Calculations with PBE in VASP provided the maximum atomic spin moment and volume per atom of the 14 crystals that contain iron listed here. Mean atomic masses are obtained from the chemical formula, not from the calculations.

```
crystal       structure  mean atomic mass (u)  max. spin moment of an atom (μB)  volume per atom (Å³)
FeNiB              Amm2                 41.78                               1.9                  8.90
MgFe6P4           P-6m2                 43.93                               0.0                 11.41
MnFeNi2           I-4m2                 57.04                               3.3                 11.81
CrFeSi           P2_1/m                 45.31                               1.8                 11.84
TaFe6Si6         P6/mmm                 52.66                               1.2                 12.05
ScFe4P2        P4_2/mnm                 47.18                               1.0                 12.09
TiFe2Co            Amm2                 54.62                               2.3                 12.26
AlFe2W           I4/mmm                 80.63                               1.0                 12.64
CrGa2Fe          P4/mmm                 61.82                               2.9                 13.30
Fe3Sb        Cu3Au type                 72.32                               2.5                 14.11
LaCr4Fe5Ge4      I4/mcm                 65.47                               1.9                 14.14
FeCoAuGe2          Pmma                 91.40                               2.2                 14.92
ZrFe4Sb2       P4_2/mnm                 79.73                               2.1                 16.01
NdFeAgSi3         P-6m2                 65.37                               3.1                 16.46
```

Of the crystals listed, NdFeAgSi3 has the largest volume per atom (16.46 Å³) and FeNiB the smallest (8.90 Å³). The mean atomic mass and the volume per atom tend to rise together: a higher mean atomic mass usually comes with a larger volume per atom. AlFe2W does not follow this tendency: its mean atomic mass is higher than that of NdFeAgSi3 (80.63 u compared with 65.37 u), yet its volume per atom is smaller (12.64 Å³ compared with 16.46 Å³). The comparison of MnFeNi2 with ScFe4P2 likewise departs from the trend: with a higher mean atomic mass of 57.04 u against 47.18 u, MnFeNi2 still has a smaller volume per atom, 11.81 Å³ compared with 12.09 Å³. Although the mean atomic mass of AlFe2W (80.63 u) is close to that of ZrFe4Sb2 (79.73 u), their volume per atom differs clearly: 12.64 Å³ against 16.01 Å³.